**Table of volume per atom and density for crystals of space group R3m that contain carbon**

Calculated data: volume per atom and density of 10 crystals of space group R3m that contain carbon. Method: LDA. Program: SIESTA. The mean atomic mass is not a calculated result. It follows from the formula.

```
crystal      volume per atom (Å³)  density (g/cm³)  mean atomic mass (u)
HfTaCN                     11.050           14.482                    96
MoGeSnC                    17.198            7.224                    75
HfNbCN                     11.131           11.092                    74
Ta2Si3Sn2C3                14.840            8.052                    72
HfVCN                      10.050           10.552                    64
VGeSnC                     17.034            6.197                    64
Hf2Si3C5                   12.122            6.867                    50
MgSnCS                     20.027            3.878                    47
ZrSiC2                     13.009            4.574                    36
Si3C                       14.150            2.824                    24
```

There is a tendency here. Crystals with a higher mean atomic mass usually have a higher density. MoGeSnC goes against this: its mean atomic mass is higher than that of HfVCN (75 u against 64 u), yet its density is lower (7.224 g/cm³ against 10.552 g/cm³). MoGeSnC is less dense than HfVCN although its atoms are heavier. The reason is that they take up more room: 17.198 Å³ per atom against 10.050 Å³. Mean density: 12.042 g/cm³ for the 3 crystals that contain nitrogen, 5.659 g/cm³ for the rest.